# Mean nearest-neighbour distance and density of crystals that contain scandium: calculated values

For 11 crystals that contain scandium, I calculated the mean nearest-neighbour distance and density with rev-vdW-DF2 in CP2K. The results are in the table below. The mean atomic mass is simply derived from the formula and is not a calculated result.

<table>
<tr><th>crystal</th><th>structure</th><th>mean nearest-neighbour distance (Å)</th><th>mean atomic mass (u)</th><th>density (g/cm³)</th></tr>
<tr><td>YSc3Al2N6</td><td>Cm</td><td>2.07</td><td>30.1</td><td>4.4</td></tr>
<tr><td>YSc2Al2N5</td><td>C2/m</td><td>2.14</td><td>30.3</td><td>4.6</td></tr>
<tr><td>ScCl2</td><td>fluorite</td><td>2.74</td><td>38.6</td><td>3.0</td></tr>
<tr><td>ScAl8Cu4</td><td>I4/mmm</td><td>2.62</td><td>39.6</td><td>4.4</td></tr>
<tr><td>ScInN2</td><td>P4/mmm</td><td>2.30</td><td>46.9</td><td>6.3</td></tr>
<tr><td>K2ScTlCl6</td><td>P4/mmm</td><td>2.78</td><td>54.0</td><td>2.8</td></tr>
<tr><td>NaLiSc2Se4</td><td>P4/mmm</td><td>2.69</td><td>54.5</td><td>4.3</td></tr>
<tr><td>ScNbSe2S2</td><td>Pm</td><td>2.51</td><td>60.0</td><td>4.5</td></tr>
<tr><td>ScInAsCl</td><td>R3m</td><td>2.64</td><td>67.5</td><td>3.8</td></tr>
<tr><td>Sc3TlC</td><td>Pm-3m</td><td>2.45</td><td>70.3</td><td>6.3</td></tr>
<tr><td>LuScS2</td><td>P4/mmm</td><td>2.63</td><td>71.0</td><td>6.4</td></tr>
</table>

There is a general tendency for the density to be lower where the mean nearest-neighbour distance is larger. For LuScS2 and YSc3Al2N6 the tendency is reversed. The mean nearest-neighbour distance is 2.63 Å for LuScS2 and 2.07 Å for YSc3Al2N6, while the density is 6.4 g/cm³ and 4.4 g/cm³, so that the density of LuScS2 is higher despite its larger mean nearest-neighbour distance. For ScInAsCl and LuScS2, the mean nearest-neighbour distance hardly differs (2.64 Å against 2.63 Å), while the density differs clearly (3.8 g/cm³ against 6.4 g/cm³).

I should add that these calculations say nothing about whether every one of these crystals can be made. Some are known only on paper.